The density, net spin moment per atom and degree of spin polarisation near the Fermi level of some crystals of space group Fm-3m

For 9 crystals of space group Fm-3m, we worked out the density, net spin moment per atom and degree of spin polarisation near the Fermi level. The method was PBEsol, and the program was VASP. The table shows the values.

```json
[
  {"crystal": "La2TiCoS6", "density (g/cm³)": 5.08, "net moment per atom (μB)": 0.1, "degree of spin polarisation (%)": 29},
  {"crystal": "Ba2ZrMoO6", "density (g/cm³)": 6.70, "net moment per atom (μB)": 0.1, "degree of spin polarisation (%)": 22},
  {"crystal": "Ba2PrSbO6", "density (g/cm³)": 6.73, "net moment per atom (μB)": 0.2, "degree of spin polarisation (%)": 100},
  {"crystal": "Ba2CeRuO6", "density (g/cm³)": 6.90, "net moment per atom (μB)": 0.2, "degree of spin polarisation (%)": 90},
  {"crystal": "La2ScRuO6", "density (g/cm³)": 6.92, "net moment per atom (μB)": 0.1, "degree of spin polarisation (%)": 59},
  {"crystal": "TaFeSn2O6", "density (g/cm³)": 7.58, "net moment per atom (μB)": 0.5, "degree of spin polarisation (%)": 3},
  {"crystal": "Ni7Cu", "density (g/cm³)": 9.40, "net moment per atom (μB)": 0.5, "degree of spin polarisation (%)": 73},
  {"crystal": "CoNi7", "density (g/cm³)": 9.40, "net moment per atom (μB)": 0.7, "degree of spin polarisation (%)": 81},
  {"crystal": "FeCoPb2O6", "density (g/cm³)": 9.44, "net moment per atom (μB)": 0.5, "degree of spin polarisation (%)": 14}
]
```

The highest density belongs to FeCoPb2O6, with 9.44 g/cm³. The lowest density belongs to La2TiCoS6, with 5.08 g/cm³. Crystals with a larger net spin moment per atom mostly have a higher density as well. This is a trend, not a strict rule. The trend does not hold for Ba2PrSbO6 and La2ScRuO6. Ba2PrSbO6 has a net spin moment per atom of 0.2 μB and La2ScRuO6 one of 0.1 μB. Still, the density of Ba2PrSbO6 is lower: 6.73 g/cm³ against 6.92 g/cm³.